Density of states near the Fermi level and volume per atom of crystals that contain aluminium

We used Quantum ESPRESSO with PBE to calculate the density of states near the Fermi level and volume per atom of 7 crystals that contain aluminium, and the table summarizes what came out.

```
crystal    structure  DOS within 0.2 eV of the Fermi level (states/eV per atom)  volume per atom (Å³)
CaYAl8          Cmmm                                                      0.538                 20.49
TaAlN         P4/nmm                                                      0.385                 13.34
AlCu3           Pmmn                                                      0.335                 12.47
Al3Cu           Cmmm                                                      0.351                 15.09
TiAlSb2        P-4m2                                                      0.932                 31.03
AlCoMo          P31m                                                      0.855                 13.67
SrNbAl2O6     P4/mmm                                                      0.216                 10.14
```

Of all the crystals listed, TiAlSb2 has the largest volume per atom (31.03 Å³) and SrNbAl2O6 the smallest (10.14 Å³). On the whole, crystals with a higher density of states near the Fermi level also tend to have a larger volume per atom, although the trend is not without exceptions. TaAlN and Al3Cu go against this tendency: with a density of states near the Fermi level of 0.385 states/eV per atom, TaAlN exceeds Al3Cu (0.351 states/eV per atom) in this respect, yet its volume per atom, 13.34 Å³, is smaller than that of Al3Cu, 15.09 Å³.